Below are calculated values of the transverse speed of sound, longitudinal speed of sound and shear modulus for 10 crystals that contain cobalt, obtained with MACE-MPA-0 in MACE 0.3.16.

```
crystal            transverse speed of sound (km/s)  longitudinal speed of sound (km/s)  shear modulus (GPa)
Al6Co5Rh (P4/mmm)                               4.2                                 7.2                  112
CoNiMoSi6 (Imm2)                                3.7                                 7.1                   70
Ti4CoNi3Si4 (Pm)                                3.9                                 7.0                   84
Mn3GaCo4 (I4/mmm)                               3.5                                 6.2                  101
Al8CoCu3 (C222)                                 3.0                                 6.1                   41
CoIrRu (Imm2)                                   3.4                                 6.0                  176
MnCoF4 (Cmm2)                                   2.9                                 5.7                   33
FeCo2Ni4Ag (Pmm2)                               3.0                                 5.7                   81
Ta2Co5Ir (Amm2)                                 2.8                                 5.4                  105
CoPd2Pt (Cm)                                    2.3                                 4.6                   73
```

- The longitudinal speed of sound tends to follow the transverse speed of sound, being higher for most crystals whose transverse speed of sound is higher.
- Ti4CoNi3Si4 and CoNiMoSi6 run against this tendency. Although the transverse speed of sound of Ti4CoNi3Si4 is higher, 3.9 km/s as against 3.7 km/s, its longitudinal speed of sound (7.0 km/s) is lower than that of CoNiMoSi6 (7.1 km/s).
- The longitudinal speed of sound is highest for Al6Co5Rh (7.2 km/s) and lowest for CoPd2Pt (4.6 km/s).